Listed below are 7 oxygen vacancies together with their outward shift of the neighbours and density of states near the Fermi level, each obtained from an r2SCAN calculation in the unnamed plane-wave code.

| crystal | crystal structure | defect | mean outward shift of neighbours (Å) | DOS within 0.4 eV of the Fermi level (states/eV per atom) |
|---|---|---|---|---|
| ReMoO6 | P4mm | O vacancy (next to 1 Mo and 1 Re), cell of 31 atoms | 0.143 | 0.213 |
| Re3MoO12 | P4/mmm | O vacancy (site 1 of 4), cell of 31 atoms | 0.186 | 0.274 |
| Ag2P2O7 | C2/m | O vacancy (site 3 of 3), cell of 32 atoms | -0.426 | 0.303 |
| CrAg2O2 | P-3m1 | O vacancy, cell of 34 atoms | 0.055 | 0.297 |
| MoO3 | ReO3 type | O vacancy, cell of 31 atoms | 0.101 | 0.153 |
| Ti6NO | P-31c | O vacancy, cell of 63 atoms | 0.019 | 0.627 |
| BaIr2O6 | P-31m | O vacancy, cell of 26 atoms | -0.039 | 0.508 |

In terms of density of states near the Fermi level, the O vacancy in Ti6NO (0.627 states/eV per atom) and the O vacancy in MoO3 (0.153 states/eV per atom) mark the two ends of the range. The density of states near the Fermi level and the outward shift of the neighbours broadly move in opposite directions: entries whose density of states near the Fermi level is higher mostly have an outward shift of the neighbours that is smaller. The O vacancy in Re3MoO12 and the O vacancy in MoO3 illustrate an exception: the density of states near the Fermi level of the O vacancy in Re3MoO12 (0.274 states/eV per atom) is higher than that of the O vacancy in MoO3 (0.153 states/eV per atom), but the outward shift of the neighbours of the O vacancy in Re3MoO12 (0.186 Å) is larger than that of the O vacancy in MoO3 (0.101 Å). Splitting the table, the 3 entries that contain molybdenum average 0.213 states/eV per atom in density of states near the Fermi level, compared with 0.434 states/eV per atom for the others.